### Summary of defect formation energy, maximum shift of a host atom and outward shift of the neighbours in point defects in crystals that contain zinc

Using UPET with PET-OMAD-S, we computed the defect formation energy, maximum shift of a host atom and outward shift of the neighbours of 19 point defects in crystals that contain zinc. The table summarizes the results.

```
crystal     crystal structure                                                                        defect  defect formation energy (eV)  max. shift of a host atom (Å)  mean outward shift of neighbours (Å)
ZnHgS2                   P3m1                                           Zn-on-Hg antisite, cell of 36 atoms                         -1.37                          0.207                                -0.171
SrZn2Sb2                P-3m1                                           Sr-on-Zn antisite, cell of 30 atoms                         -0.22                          0.282                                 0.280
Zn4TeSe2S               P-42m                                            S-on-Se antisite, cell of 32 atoms                         -0.22                          0.095                                -0.094
MgZnCdTe3                P3m1                                           Zn-on-Cd antisite, cell of 24 atoms                         -0.04                          0.145                                -0.132
ZnCd3Te4                P-43m                                           Cd-on-Zn antisite, cell of 32 atoms                          0.02                          0.145                                 0.145
ZnAl                     R-3m                                           Zn-on-Al antisite, cell of 50 atoms                          0.06                          0.018                                -0.013
MgZn2             cubic Laves                                                  Zn vacancy, cell of 23 atoms                          0.31                          0.087                                -0.085
ZnCu2GeTe4              I-42m  Cu-on-Ge antisite, −0.5% biaxial strain in the (001) plane, cell of 32 atoms                          0.62                          0.138                                -0.112
ZrZn4As2P2             P4/mmm                                            P-on-Zn antisite, cell of 36 atoms                          0.68                          1.889                                 0.012
ZnPd6Pb                P4/mmm                                    Pd vacancy (site 2 of 2), cell of 31 atoms                          1.05                          0.101                                -0.029
ZnNiCu2                P4/mmm         Cu vacancy, −1.6% biaxial strain in the (001) plane, cell of 31 atoms                          1.17                          0.060                                -0.030
ZnCu7                    P2/m                                    Cu vacancy (site 3 of 5), cell of 31 atoms                          1.21                          0.034                                -0.023
Zn3Hg2S5                  R3m                             Hg-on-Zn antisite (site 3 of 3), cell of 30 atoms                          1.25                          0.172                                 0.168
ZnHg2Te3                   C2                                                  Zn vacancy, cell of 23 atoms                          1.49                          0.325                                -0.204
Zn2GaCuS4               I-42m                                           Ga-on-Cu antisite, cell of 32 atoms                          1.85                          0.320                                 0.126
TiZn3              Cu3Au type                                                  Ti vacancy, cell of 31 atoms                          1.96                          0.057                                -0.057
ZnS                       R3m                                     S vacancy (site 5 of 5), cell of 29 atoms                          2.01                          0.526                                -0.265
ZnTe                 wurtzite                                                  Zn vacancy, cell of 35 atoms                          2.08                          0.178                                -0.178
ZnAl4Pd                  R-3m                                                  Pd vacancy, cell of 23 atoms                          3.03                          0.192                                -0.073
```

The largest maximum shift of a host atom in the table belongs to the P-on-Zn antisite in ZrZn4As2P2 (1.889 Å), the smallest to the Zn-on-Al antisite in ZnAl (0.018 Å). No clear link between maximum shift of a host atom and defect formation energy appears in these data. The defects are neutral, and their energies are for atoms exchanged with the pure elements.